Calculated values of maximum atomic spin moment, elastic constant C13 and elastic constant C44 for 8 crystals that contain fluorine follow. Method: PBE. Program: unnamed code.

| crystal | structure | max. spin moment of an atom (μB) | C13 (GPa) | C44 (GPa) |
|---|---|---|---|---|
| Cs4PtRhF12 | P-3m1 | 0.55 | 8.3 | 4.79 |
| Cs4PtRuF12 | P-3m1 | 1.15 | 8.7 | 3.30 |
| Cs4PtIrF12 | P-3m1 | 0.49 | 8.7 | 4.94 |
| MnPtF6 | R-3 | 3.90 | 23.2 | 34.18 |
| Li2MnF6 | P4_2/mnm | 2.39 | 24.1 | 26.07 |
| CoSnPF | P4/mmm | 1.84 | 32.3 | 16.29 |
| NiPtF6 | R-3 | 1.61 | 37.9 | 47.14 |
| NiSnPF | P4/mmm | 0.69 | 38.5 | 14.45 |

- The maximum atomic spin moment is largest for MnPtF6 and smallest for Cs4PtIrF12, at 3.90 μB and 0.49 μB.
- The maximum atomic spin moment mostly follows the elastic constant C44, being larger in crystals whose elastic constant C44 is higher.
- Against this, Cs4PtIrF12 has a higher elastic constant C44 than Cs4PtRuF12 (4.94 GPa against 3.30 GPa) but a smaller maximum atomic spin moment (0.49 μB against 1.15 μB).
- Of the crystals, 3 contain caesium. Their mean maximum atomic spin moment is 0.73 μB, against 2.09 μB for the rest.

Not all of these crystals need be makeable. Calculations of this kind do not decide that, and some exist only on paper.